# Calculated values of minimum direct gap, electron affinity and ionisation energy for films that contain tin

The following table holds the minimum direct gap, electron affinity and ionisation energy of 9 films that contain tin. Each value was obtained from a PBE calculation in VASP. A separate relaxation with PBEsol supplied the crystal structures.

```
crystal          crystal structure                    film  minimum direct gap (eV)  electron affinity (eV)  ionisation energy (eV)
SiGeSn2(11-20)                 R3m         4.3 Å, H-capped                      2.0                    3.18                     4.9
SrSnS3(010)                   Pnma                   5.8 Å                      1.6                    4.49                     6.1
HfSnO4(010)                      –  10 Å, O at the surface                      1.5                    5.53                     6.9
Sn5Se4S(11-20)                R-3m                   4.2 Å                      1.2                    3.57                     4.8
GeSnSeS(11-20)                 R3m                   8.0 Å                      0.9                    3.88                     4.7
GeSnTeS(11-20)                 R3m                   8.3 Å                      0.8                    3.96                     4.6
GeSnTeSe(11-20)                R3m                   8.4 Å                      0.7                    4.01                     4.6
Si2Sn(101)                I4_1/amd        12.0 Å, H-capped                      0.6                    3.80                     4.4
Ge3Sn(10-10)                 P-3m1        10.8 Å, H-capped                      0.3                    3.99                     4.3
```

- The minimum direct gap and the ionisation energy mostly rise together in this table.
- Compare SiGeSn2(11-20) with HfSnO4(010). The minimum direct gap is 2.0 eV for SiGeSn2(11-20) and 1.5 eV for HfSnO4(010). The ionisation energy, however, is 4.9 eV for SiGeSn2(11-20) and 6.9 eV for HfSnO4(010), so it is lower for SiGeSn2(11-20).
- At 6.9 eV, the ionisation energy of HfSnO4(010) is the highest in the table. At the other end stands Ge3Sn(10-10), with 4.3 eV.
- A mean ionisation energy of 4.6 eV holds for the 5 crystals that contain germanium. The rest have a mean of 5.5 eV.